**Computed distance to the site's neighbours and change in volume per atom of indium-doped crystals**

Here are the distance to the site's neighbours and change in volume per atom for 17 indium-doped crystals. All values were calculated with rev-vdW-DF2, using VASP.

| crystal | crystal structure | defect | mean distance to neighbours (Å) | change in volume (%) |
|---|---|---|---|---|
| Mo4Te7Se | P3m1 | In-doped, cell of 36 atoms | 2.957 | 1.92 |
| Ge2As2Te5 | P-3m1 | In-doped, cell of 36 atoms | 3.043 | 0.16 |
| GeSb2Te2Se2 | R3m | In-doped, cell of 28 atoms | 2.812 | 0.69 |
| Mo2SeS3 | Imm2 | In-doped, cell of 24 atoms | 2.646 | 2.78 |
| Nb2WMoS8 | Pmm2 | In-doped, cell of 24 atoms | 2.584 | 2.88 |
| ScGeSbTe4 | R3m | In-doped, cell of 28 atoms | 3.033 | 0.75 |
| WMoTe2Se2 | P-6m2 | In-doped, cell of 24 atoms | 2.959 | 4.36 |
| TaMoSe4 | P-6m2 | In-doped, cell of 24 atoms | 2.717 | 3.27 |
| WSnTe4 | P-6m2 | In-doped, cell of 24 atoms | 3.121 | -0.01 |
| Pt3Te2Se4 | P3m1 | In-doped, cell of 36 atoms | 2.756 | 1.63 |
| Pb2SeS | P4mm | In-doped, cell of 32 atoms | 2.973 | -0.67 |
| MoSnSe4 | P-6m2 | In-doped, cell of 24 atoms | 2.718 | -0.36 |
| HfSnSe4 | P-3m1 | In-doped, cell of 24 atoms | 2.770 | -0.69 |
| MoTeSe | P-6m2 | In-doped, cell of 24 atoms | 2.959 | 3.92 |
| ZnPbS2 | R-3m | In-doped, −4.5% biaxial strain in the (0001) plane, cell of 32 atoms | 2.444 | 0.65 |
| CdH2O2 | P-3m1 | In-doped, +1% biaxial strain in the (0001) plane, cell of 30 atoms | 2.235 | 1.28 |
| WMo3Te4S4 | Pm | In-doped, cell of 24 atoms | 2.751 | 3.77 |

Of all the crystals here, In-doped WMoTe2Se2 has the largest change in volume per atom (4.36 %), while In-doped HfSnSe4 has the smallest (-0.69 %). Comparing the distance to the site's neighbours with the change in volume per atom, there is no clear relation between them for this set of crystals.